### Crystals of space group P6_3mc that contain carbon: densities

Below are densities for 7 crystals of space group P6_3mc that contain carbon. The values come from optB88-vdW calculations run in CP2K 2026.2. Unlike the other columns, the mean atomic mass needs no calculation. The formula fixes it.

| crystal | mean atomic mass (u) | density (g/cm³) |
|---|---|---|
| TiNbAlC | 44.94 | 5.228 |
| SnC | 65.36 | 6.462 |
| HfSiC2 | 57.65 | 7.309 |
| VAlC2 | 25.49 | 3.580 |
| TaAlC2 | 57.99 | 7.325 |
| NbAlC2 | 35.98 | 4.491 |
| Si2GeC | 35.20 | 3.724 |

7.325 g/cm³ for TaAlC2 is the highest density listed. The lowest is 3.580 g/cm³, for VAlC2. Crystals with a higher mean atomic mass mostly have a higher density as well. Against the trend, SnC has a higher mean atomic mass than HfSiC2, 65.36 u against 57.65 u, and a density that is lower, 6.462 g/cm³ against 7.309 g/cm³. SnC is less dense than HfSiC2 even though its atoms are heavier. They take up more room: 16.8 Å³ per atom against 13.1 Å³. Density is mean atomic mass over volume per atom, so this accounts for the difference. VAlC2 3.580 g/cm³, NbAlC2 4.491 g/cm³, TaAlC2 7.325 g/cm³. Down the group, the density rises at each step.